**Films that contain arsenic: mean nearest-neighbour distance and surface energy**

Calculated values, PET-OMAD-S in UPET: mean nearest-neighbour distance and surface energy for 7 films that contain arsenic, one row per crystal.

```
crystal           crystal structure    film  mean nearest-neighbour distance (Å)  surface energy (J/m²)
GaAs(0001)                     R-3m  20.0 Å                                2.459                  0.939
Al3AsN2(11-20)                 P3m1   4.9 Å                                1.943                  0.881
GaIn3As4(010)                    Cm   6.3 Å                                2.543                  0.558
CaCdAsBr(11-20)               P-6m2   7.2 Å                                2.690                  0.150
Al2AsP(100)                  Pmn2_1   5.9 Å                                2.361                  0.851
KSn2AsBr2(11-20)              P-6m2   8.3 Å                                2.938                  0.276
In5Sb2As3(100)                I-4m2   8.9 Å                                2.684                  0.460
```

On the whole the surface energy falls as the mean nearest-neighbour distance rises, with some exceptions. I note GaAs(0001) as an exception. Against Al3AsN2(11-20), it has the larger mean nearest-neighbour distance (2.459 Å against 1.943 Å), while its surface energy is higher (0.939 J/m² against 0.881 J/m²). The surface energy of GaAs(0001), 0.939 J/m², is the highest surface energy here, while that of CaCdAsBr(11-20), 0.150 J/m², is the lowest surface energy.